## Computed shear modulus and volume per atom for crystals of space group Cmmm

Calculations with MACE-MPA-0 in MACE provided the shear modulus and volume per atom of the 14 crystals of space group Cmmm listed here. Mean atomic masses are obtained from the chemical formula, not from the calculations.

\begin{tabular}{lrrr}
\hline
crystal & shear modulus (GPa) & mean atomic mass (u) & volume per atom (Å³) \\
\hline
ZrHf2VN4 & 119.13 & 69.40 & 11.172 \\
Co5Ir & 117.91 & 81.15 & 11.660 \\
Ir3O8 & 95.30 & 64.06 & 11.434 \\
FeNi2Pt & 83.01 & 92.08 & 12.651 \\
ErWO4 & 76.01 & 69.18 & 13.346 \\
NbIr2RuO8 & 63.84 & 58.87 & 11.399 \\
Mn3Cd2Re3Ge4 & 56.45 & 103.23 & 17.693 \\
Al3Ni2Cu & 56.37 & 43.65 & 12.281 \\
RuPbO4 & 46.52 & 62.04 & 13.165 \\
La2AlGa3Ni2 & 40.77 & 78.92 & 20.046 \\
HfNb3S8 & 40.20 & 59.47 & 21.018 \\
NaLiTa2Se6 & 25.61 & 86.57 & 24.043 \\
LiTa2AgS6 & 18.82 & 66.91 & 20.697 \\
Na6AgAuO4 & 15.61 & 42.23 & 18.575 \\
\hline
\end{tabular}

The shear modulus ranges from 15.61 GPa for Na6AgAuO4 to 119.13 GPa for ZrHf2VN4. The volume per atom and the shear modulus tend to run in opposite directions: a larger volume per atom usually comes with a lower shear modulus. ErWO4 does not follow this tendency: its volume per atom is larger than that of Al3Ni2Cu (13.346 Å³ compared with 12.281 Å³), yet its shear modulus is higher (76.01 GPa compared with 56.37 GPa).